### Crystals of three elements: calculated Young's modulus, electronic permittivity and mean nearest-neighbour distance

For 12 crystals of three elements, the table gives the Young's modulus, electronic permittivity and mean nearest-neighbour distance. These values come from calculations with r2SCAN, carried out in the unnamed code.

\begin{tabular}{lrrrr}
\hline
crystal & structure & Young's modulus (GPa) & electronic relative permittivity & mean nearest-neighbour distance (Å) \\
\hline
Li2HCl & R-3m & 45.9 & 3.144 & 2.32 \\
SiGeO4 & C222\_1 & 62.7 & 2.469 & 1.64 \\
Ti2N2O & Cmc2\_1 & 84.0 & 5.517 & 1.85 \\
AlInP2 & P-4m2 & 106.5 & 8.347 & 2.43 \\
SrCaO2 & P4/mmm & 167.9 & 3.530 & 2.50 \\
LiNbO3 & R3c & 168.5 & 4.900 & 1.91 \\
HfSiC2 & P6\_3mc & 172.4 & 10.846 & 1.95 \\
TiSiC2 & R3m & 204.2 & 11.584 & 1.93 \\
ZnGa2O4 & spinel & 228.6 & 3.845 & 1.98 \\
Hf3TiO8 & Immm & 281.6 & 4.952 & 2.01 \\
Al5GaN6 & P31m & 321.7 & 4.382 & 1.89 \\
SiGeO4 & Cmmm & 451.9 & 3.608 & 1.80 \\
\hline
\end{tabular}

The highest electronic permittivity in the table belongs to TiSiC2, at 11.584, and the lowest to SiGeO4 (C222_1), at 2.469. Knowing the electronic permittivity of a crystal in this table tells us little about its Young's modulus. The mean electronic permittivity is 4.117 for the 7 crystals that contain oxygen and 7.661 for all the others.